# Crystals of four elements: effective hole mass and effective electron mass

Below are 11 crystals of four elements with their effective hole mass and effective electron mass. We computed them with optPBE-vdW, using VASP 6.6.1.

```
crystal,structure,hole mass (mₑ),electron mass (mₑ)
Mg4BeCdTe6,Cm,0.44,0.16
Y3AgAs2Te2,P-4m2,0.88,1.00
ScGe2SbTe5,P3m1,0.18,0.24
Al2Si2TeS,P2/m,0.43,0.38
Mg3Be2CdTe6,Cm,0.42,0.17
ZnAlPSe,R3m,0.31,0.14
Zn2GaAgSe4,I-42m,0.18,0.06
MgBe4CdTe6,P3,0.38,0.64
SiBPN4,R3,1.20,1.63
B3SbAsP,Cm,0.26,0.31
Ca2ScBiO6,R-3,1.48,0.84
```

In most cases, the crystal with the larger effective hole mass also has the larger effective electron mass. Mg4BeCdTe6 is an exception. Its effective hole mass is larger than that of MgBe4CdTe6 (0.44 mₑ against 0.38 mₑ), but its effective electron mass is smaller (0.16 mₑ against 0.64 mₑ). ZnAlPSe and ScGe2SbTe5 are also an exception. ZnAlPSe has the larger effective hole mass (0.31 mₑ against 0.18 mₑ), but its effective electron mass is smaller: 0.14 mₑ against 0.24 mₑ.

Some of these crystals exist only on paper. The calculations do not show whether they can all be made.